Set: 6 crystals that contain arsenic. Quantities: elastic constant C13 and transverse speed of sound. Source: PET-MAD-S 1.6 calculations in UPET. Mean atomic mass is a property of the formula, not an output of the calculations.

```
crystal             C13 (GPa)  transverse speed of sound (km/s)  mean atomic mass (u)
AlGa3Bi2As2 (P3m1)         23                              2.23                 100.5
Ga4InAsP4 (R3m)            34                              3.07                  59.3
Ga3In3AsP5 (P3m1)          35                              2.84                  65.3
Mg4As2O9 (P-3c1)           67                              4.68                  26.1
Nb4As3C (P3m1)            148                              3.62                  76.1
MoSiAs (P4/nmm)            82                              3.79                  66.3
```

- The elastic constant C13 spans from 23 GPa for AlGa3Bi2As2 to 148 GPa for Nb4As3C.
- In most cases, where the transverse speed of sound is higher, the elastic constant C13 is higher.
- Compare Mg4As2O9 and Nb4As3C. Mg4As2O9 has the higher transverse speed of sound, 4.68 km/s against 3.62 km/s. Its elastic constant C13, 67 GPa, is still lower than the 148 GPa of Nb4As3C.
- Mean elastic constant C13: 31 GPa for the 3 crystals that contain gallium, 99 GPa for the others.